We calculated the density and volume per atom for 14 crystals of two elements, using LDA in VASP 6.6.1, and collected the results in the table that follows. The mean atomic mass column is different from the others, since it comes straight from the formula rather than from any calculation. The volumes from LDA are usually a little smaller than measured ones, and the densities correspondingly a little too high.

| crystal | density (g/cm³) | mean atomic mass (u) | volume per atom (Å³) |
|---|---|---|---|
| RbAu (CsCl type) | 7.84 | 141 | 29.9 |
| CsH (CsCl type) | 4.58 | 67 | 24.3 |
| Sc3In (Cu3Au type) | 4.88 | 62 | 21.2 |
| GeH (P-3m1) | 3.78 | 37 | 16.2 |
| AuPd (WC type) | 16.34 | 152 | 15.4 |
| TaSi2 (P6_422) | 9.31 | 79 | 14.1 |
| ZnPd3 (Cu3Au type) | 11.55 | 96 | 13.8 |
| NiSi2 (fluorite) | 4.97 | 38 | 12.8 |
| ZnF2 (rutile) | 5.16 | 34 | 11.1 |
| Ti3O4 (I4/mmm) | 5.20 | 30 | 9.5 |
| YB6 (Pm-3m) | 3.86 | 22 | 9.4 |
| VO2 (rutile) | 4.93 | 28 | 9.3 |
| ZnO (CsCl type) | 7.54 | 41 | 9.0 |
| LiH (CsCl type) | 0.91 | 4 | 7.3 |

There is a tendency here: where the volume per atom is larger, the mean atomic mass is usually higher too. Compare CsH with AuPd. The volume per atom is larger for CsH (24.3 Å³ against 15.4 Å³), but the mean atomic mass of CsH is lower (67 u against 152 u). Comparing Sc3In with ZnPd3 gives another case that breaks the pattern, since Sc3In has the larger volume per atom, 21.2 Å³ compared with 13.8 Å³, and yet its mean atomic mass of 62 u is lower than the 96 u of ZnPd3. Of all the crystals here, the volume per atom is largest for RbAu (29.9 Å³) and smallest for LiH (7.3 Å³). If you split the table, the 3 crystals that contain oxygen come to a mean volume per atom of 9.3 Å³, and the rest to 16.0 Å³.